For each of 9 molybdenum-doped crystals, the table shows the distance to the site's neighbours, density of states near the Fermi level and substitution energy. These figures were computed with HSE06, using the unnamed code.

| crystal | crystal structure | defect | mean distance to neighbours (Å) | DOS within 0.4 eV of the Fermi level (states/eV per atom) | substitution energy (eV) |
|---|---|---|---|---|---|
| V3Pd | Pm-3n | Mo-doped, cell of 32 atoms | 2.785 | 0.9 | 0.372 |
| V3Ni | Pm-3n | Mo-doped, cell of 32 atoms | 2.706 | 0.8 | 0.422 |
| Rh3W | P6_3/mmc | Mo-doped, cell of 24 atoms | 2.692 | 0.6 | 0.190 |
| VIr | P4/mmm | Mo-doped, cell of 32 atoms | 2.667 | 0.7 | 0.364 |
| CoSi2 | fluorite | Mo-doped, cell of 24 atoms | 2.512 | 0.2 | 1.548 |
| ScB2 | P6/mmm | Mo-doped, cell of 54 atoms | 2.483 | 0.2 | 0.099 |
| TiCr2 | cubic Laves | Mo-doped, cell of 24 atoms | 2.473 | 0.4 | -0.716 |
| TaN | WC type | Mo-doped, cell of 36 atoms | 2.212 | 0.1 | 1.862 |
| RuO2 | P4_2/mnm | Mo-doped, cell of 24 atoms | 1.915 | 0.3 | -2.633 |

Crystals with a larger distance to the site's neighbours tend to have a higher density of states near the Fermi level as well. Mo-doped CoSi2 and Mo-doped TiCr2 go against this. Although Mo-doped CoSi2 has the larger distance to the site's neighbours of the two (2.512 Å and 2.473 Å), its density of states near the Fermi level of 0.2 states/eV per atom is lower than the 0.4 states/eV per atom of Mo-doped TiCr2. Mo-doped V3Pd has the largest distance to the site's neighbours in the table, 2.785 Å. The smallest distance to the site's neighbours belongs to Mo-doped RuO2, at 1.915 Å. These energies are for neutral defects. The pure elements serve as the source and sink of atoms.